### Results for crystals that contain indium: minimum direct gaps

Values of minimum direct gaps were calculated for 10 crystals that contain indium using LDA in CP2K and are tabulated here. The crystal structures were relaxed with PBEsol before these calculations. The mean atomic mass is computed from the formula and is not an output of the calculations.

<table>
<tr><th>crystal</th><th>minimum direct gap (eV)</th><th>mean atomic mass (u)</th></tr>
<tr><td>YInN2 (Cm)</td><td>1.31</td><td>57.9</td></tr>
<tr><td>In2Cd3GeO8 (Cm)</td><td>0.41</td><td>54.8</td></tr>
<tr><td>TiZnIn2N4 (P-6m2)</td><td>0.53</td><td>49.9</td></tr>
<tr><td>Ga3InN4 (P-4m2)</td><td>0.89</td><td>47.5</td></tr>
<tr><td>ScInO3 (Cc)</td><td>2.41</td><td>41.6</td></tr>
<tr><td>InCo3O6 (R3)</td><td>0.46</td><td>38.8</td></tr>
<tr><td>Al3InN4 (P3m1)</td><td>1.49</td><td>31.5</td></tr>
<tr><td>Sc2Al3InN6 (P31m)</td><td>3.00</td><td>30.8</td></tr>
<tr><td>ScAl4InN6 (P3m1)</td><td>1.72</td><td>29.3</td></tr>
<tr><td>Al4InN5 (Immm)</td><td>3.00</td><td>29.3</td></tr>
</table>

A mean minimum direct gap of 2.30 eV is found for the 4 crystals that contain aluminium. The other crystals average 1.00 eV. In general, a higher mean atomic mass goes with a smaller minimum direct gap in this table. The tendency does not hold for YInN2 and InCo3O6. Although YInN2 has a higher mean atomic mass (57.9 u against 38.8 u), its minimum direct gap is larger (1.31 eV against 0.46 eV). The tendency also fails for ScInO3 relative to Al3InN4. The mean atomic mass of ScInO3 is higher (41.6 u compared with 31.5 u), whereas its minimum direct gap is larger, with 2.41 eV compared with 1.49 eV. These calculations do not establish that every crystal listed can be made. Some are known only on paper.